## Point defects in crystals that contain zinc: substitution energy and distance to the site's neighbours

Below are 11 point defects in crystals that contain zinc. For each, the table gives substitution energy and distance to the site's neighbours, calculated with SevenNet-0+D3(BJ) in SevenNet 0.13.0.

```
crystal	crystal structure	defect	substitution energy (eV)	mean distance to neighbours (Å)
ZnCdSiO4	I2_12_12_1	N-doped, cell of 28 atoms	4.6	1.75
MgZnSi2O6	R3	Ag-doped, cell of 40 atoms	3.5	2.12
ZnSnP2	I-42d	Cu-doped, cell of 32 atoms	2.1	2.28
MgZnO2	P-4m2	Sn-doped, cell of 32 atoms	1.4	2.24
ZnCdTe2	P3m1	Mn-doped, cell of 36 atoms	0.6	2.70
MgZn3O4	P3m1	F-doped, cell of 32 atoms	0.4	2.17
Zn5CdTe5S	P3m1	In-doped, cell of 48 atoms	0.0	2.80
Zn3CdSe4	Pmm2	Br-doped, +1.2% biaxial strain in the (100) plane, cell of 32 atoms	-0.2	2.71
Cu2ZnSnSe4	I-42m	Ga-doped, cell of 40 atoms	-0.5	2.44
ZnCd5Se6	R3	Al-doped, cell of 24 atoms	-0.6	2.43
RbZn4As3	P4/mmm	Sr-doped, cell of 32 atoms	-1.0	3.76
```

Compare the two ends. Sr-doped RbZn4As3 shows the largest distance to the site's neighbours, 3.76 Å. N-doped ZnCdSiO4 shows the smallest distance to the site's neighbours, 1.75 Å. Look at substitution energy and distance to the site's neighbours side by side. A higher substitution energy usually comes with a smaller distance to the site's neighbours.

Not every crystal fits. In-doped Zn5CdTe5S has a higher substitution energy than Al-doped ZnCd5Se6 (0.0 eV against -0.6 eV), but a larger distance to the site's neighbours (2.80 Å against 2.43 Å). Split the table in two. The 4 crystals that contain oxygen average 2.07 Å in distance to the site's neighbours, the others 2.73 Å. Each defect is neutral. The energies count atoms as exchanged with the pure elements.